### Table of ionisation energy, electron affinity and band gap for films that contain chlorine

We computed the ionisation energy, electron affinity and band gap of 9 films that contain chlorine with r2SCAN in the unnamed plane-wave code. The values are listed below.

| crystal | crystal structure | film | ionisation energy (eV) | electron affinity (eV) | band gap (eV) |
|---|---|---|---|---|---|
| Rb3B3H8Cl4(001) | – | 10 Å, Cl at the surface | 4.005 | 2.3 | 1.68 |
| LiCuBrCl(11-20) | P3m1 | 7.8 Å | 5.397 | 2.6 | 2.78 |
| CuCl(110) | zinc blende | 11.2 Å | 5.569 | 3.7 | 1.87 |
| Ge3Cl(111) | – | 10 Å, H-capped, Cl at the surface | 6.089 | 5.5 | 0.62 |
| Sr3Ca2PbCl12(11-20) | – | 8 Å, Ca at the surface | 6.403 | 1.9 | 4.54 |
| Sr3Hg2PbCl12(11-20) | – | 8 Å, Hg at the surface | 6.611 | 3.9 | 2.72 |
| KClO3(11-20) | R3m | 8.6 Å | 6.690 | 0.8 | 5.89 |
| NaLiCl2(11-20) | R-3m | 7.5 Å | 6.875 | 1.3 | 5.59 |
| CdHClO(11-20) | P6_3mc | 5.5 Å | 7.619 | 4.1 | 3.49 |

Looking down the table, one sees that the electron affinity mostly runs opposite to the band gap: crystals with a larger band gap usually have a smaller electron affinity. A comparison of CdHClO(11-20) with Rb3B3H8Cl4(001) runs against this tendency: CdHClO(11-20) has a larger band gap (3.49 eV against 1.68 eV), and yet its electron affinity, 4.1 eV, is larger than the 2.3 eV of Rb3B3H8Cl4(001). Among the crystals in the table, KClO3(11-20) has the largest band gap (5.89 eV) and Ge3Cl(111) has the smallest band gap (0.62 eV).